Calculations with PET-OMAD-S in UPET give the minimum optical phonon frequency and longitudinal speed of sound of the 9 crystals of space group P4/mmm shown in the table.

| crystal | min. optical phonon at Γ (cm⁻¹) | longitudinal speed of sound (km/s) |
|---|---|---|
| Zr2CN | 209 | 7.8 |
| Al2CuIr | 122 | 5.2 |
| MgZnCu6 | 122 | 4.8 |
| SrMg4Si3 | 104 | 6.3 |
| Ta3NbC4 | 91 | 6.2 |
| InAg6Sn | 66 | 3.6 |
| LuBi2IO4 | 48 | 3.6 |
| GeSnS2 | −140 | 4.6 |
| BeHgS2 | −341 | 4.6 |

The minimum optical phonon frequency and the longitudinal speed of sound tend to rise together: where the minimum optical phonon frequency is higher, the longitudinal speed of sound is usually higher too. The trend does not hold for every pair. MgZnCu6 has the higher minimum optical phonon frequency (122 cm⁻¹ against 91 cm⁻¹), yet its longitudinal speed of sound is lower than that of Ta3NbC4 (4.8 km/s against 6.2 km/s).

A phonon frequency reported as negative in the table is an imaginary frequency. We conclude that the structure cannot be stable in the form considered.